### Density, effective electron mass, band gap and volume per atom of crystals of space group C2/c

For 12 crystals of space group C2/c, the density, effective electron mass, band gap and volume per atom were calculated with PBE using VASP 6.6.1. The results are given in the table.

| crystal | density (g/cm³) | electron mass (mₑ) | band gap (eV) | volume per atom (Å³) |
|---|---|---|---|---|
| CO2 | 3.1 | 1.09 | 6.9 | 8.0 |
| Li6Hf2O7 | 5.4 | 0.83 | 4.5 | 10.4 |
| Sc2Ge2O7 | 4.1 | 0.59 | 4.2 | 12.8 |
| Y2GeO5 | 4.7 | 0.47 | 4.1 | 14.6 |
| Mg3Al2N4 | 3.1 | 0.26 | 2.7 | 11.1 |
| Nb2O5 | 5.1 | 1.20 | 2.5 | 12.4 |
| Ga2Ge2O7 | 4.8 | 0.29 | 2.5 | 12.6 |
| TiGa2O5 | 5.3 | 1.26 | 2.3 | 10.5 |
| Ca3Sc2N4 | 3.1 | 1.22 | 2.3 | 15.9 |
| Ag2PbO2 | 8.1 | 0.58 | 1.3 | 18.7 |
| CaAg2O2 | 5.1 | 0.95 | 1.3 | 18.8 |
| Si5Sn3 | 4.0 | 0.15 | 0.5 | 25.7 |

With some exceptions, the crystals with a larger band gap are those with a smaller volume per atom. Although the band gap of Y2GeO5 (4.1 eV) is larger than that of TiGa2O5 (2.3 eV), the volume per atom of Y2GeO5 (14.6 Å³) is larger than that of TiGa2O5 (10.5 Å³). The largest volume per atom in the table is found for Si5Sn3, with 25.7 Å³. The smallest volume per atom is that of CO2, with 8.0 Å³.